Calculations with PBEsol, carried out in VASP, gave the mean nearest-neighbour distance, density and formation energy of 18 crystals that contain indium shown in the table. Unlike the other columns, the mean atomic mass was derived from the chemical formula rather than from the calculations.

| crystal | structure | mean nearest-neighbour distance (Å) | density (g/cm³) | mean atomic mass (u) | formation energy (eV/atom) |
|---|---|---|---|---|---|
| Al6GaIn | Immm | 2.8967 | 4.10 | 43.3 | 0.076 |
| InSb2 | P6/mmm | 3.0954 | 7.39 | 119.4 | 0.068 |
| GaIn2Sb3 | P-3m1 | 2.9316 | 7.07 | 110.8 | 0.019 |
| In4Ag | I4_1/a | 2.8641 | 7.81 | 113.4 | 0.001 |
| GaIn2Sb3 | Imm2 | 2.7084 | 5.66 | 110.8 | -0.083 |
| GaInSb2 | I-42d | 2.6957 | 5.65 | 107.0 | -0.093 |
| InAu | R-3m | 2.8282 | 12.07 | 155.9 | -0.141 |
| Ga3In3Sb2As4 | Pm | 2.5421 | 5.53 | 91.4 | -0.155 |
| In2AsP | F-43m | 2.5746 | 5.20 | 83.9 | -0.192 |
| Al3In2As3N2 | R3m | 2.2426 | 4.81 | 56.3 | -0.200 |
| Ca3In | Fm-3m | 3.4362 | 3.12 | 58.8 | -0.247 |
| ZnInPt | Imma | 2.7205 | 12.38 | 125.1 | -0.346 |
| Sc3Ga2In2AsN8 | Pm | 2.0278 | 5.28 | 43.2 | -0.664 |
| AlInB4N6 | Cm | 1.6360 | 4.71 | 22.4 | -0.758 |
| Al3GaIn2N6 | Cm | 1.9401 | 5.28 | 38.7 | -0.818 |
| ScAlGaInN4 | Pm | 1.9586 | 5.05 | 39.1 | -0.895 |
| YSc3Ga3In2N9 | P31m | 2.1767 | 6.47 | 43.8 | -0.895 |
| Ca2In2O5 | I4/mmm | 2.2050 | 4.84 | 43.3 | -1.780 |

In most cases, a higher density was accompanied by a higher mean atomic mass. Compared with Ca3In, Al3GaIn2N6 had a higher density (5.28 g/cm³ against 3.12 g/cm³) but a lower mean atomic mass (38.7 u against 58.8 u), contrary to the trend.

The volume per atom of Ca3In is 31.23 Å³, against 12.17 Å³ for Al3GaIn2N6. This larger volume makes Ca3In the less dense crystal even though its atoms are heavier. An additional deviation was observed between Sc3Ga2In2AsN8 and Al3In2As3N2. Compared with Al3In2As3N2, Sc3Ga2In2AsN8 showed a higher density (5.28 g/cm³ against 4.81 g/cm³), while its mean atomic mass was lower (43.2 u against 56.3 u). Al3In2As3N2 has heavier atoms than Sc3Ga2In2AsN8 but is still less dense. The reason is that its atoms take up more room, at 19.44 Å³ per atom compared with 13.57 Å³. Among these crystals, the density reached its maximum of 12.38 g/cm³ for ZnInPt and its minimum of 3.12 g/cm³ for Ca3In.